We calculated the net spin moments per atom for 20 crystals of four elements and collected the results in the table below. The method was TPSS, and the program was VASP 6.6.1. Before these calculations, the crystal structures had been relaxed with PBEsol. The mean atomic mass in the table was not a result of the calculations. It followed directly from the chemical formula.

| crystal | net moment per atom (μB) | mean atomic mass (u) |
|---|---|---|
| FeCoNiPt (Cm) | 1.333 | 92.14 |
| VMnCr4O8 (F-43m) | 1.144 | 31.56 |
| MnFe2Pd4Pt5 (Pmm2) | 1.104 | 130.64 |
| Na2VMn3O8 (R-3m) | 0.718 | 27.84 |
| ZrFe6Si3Ge3 (P3m1) | 0.613 | 56.03 |
| MnGa2SiO6 (P-6m2) | 0.455 | 31.85 |
| Sr2TiMnO6 (Fm-3m) | 0.300 | 37.40 |
| Sr2RuSnO6 (P4/mbm) | 0.201 | 49.10 |
| Sr2RuSnO6 (I4/m) | 0.200 | 49.10 |
| TiVCN (P3m1) | 0.186 | 31.21 |
| HfTiV2O8 (C222) | 0.167 | 38.02 |
| CdCoIrSi (P4mm) | 0.135 | 97.91 |
| VPb2BiO6 (P4/mmm) | 0.103 | 77.03 |
| TaNb4VN6 (P4/mmm) | 0.092 | 57.30 |
| HfTi2TaO8 (Cmmm) | 0.085 | 48.60 |
| MnHgSeS (Cm) | 0.000 | 91.64 |
| LiVSeS (Cm) | 0.000 | 42.23 |
| NbCrCN (P4/mmm) | 0.000 | 42.73 |
| CoCu2SiS4 (I-42m) | 0.000 | 42.79 |
| SrMnSbF (P4/nmm) | 0.000 | 70.83 |

It was also useful to average by group. For the 3 crystals that contain iron, the mean net spin moment per atom came to 1.017 μB, compared with 0.223 μB for the remaining crystals. Sorting the crystals by net spin moment per atom did not put the mean atomic mass in any clear order.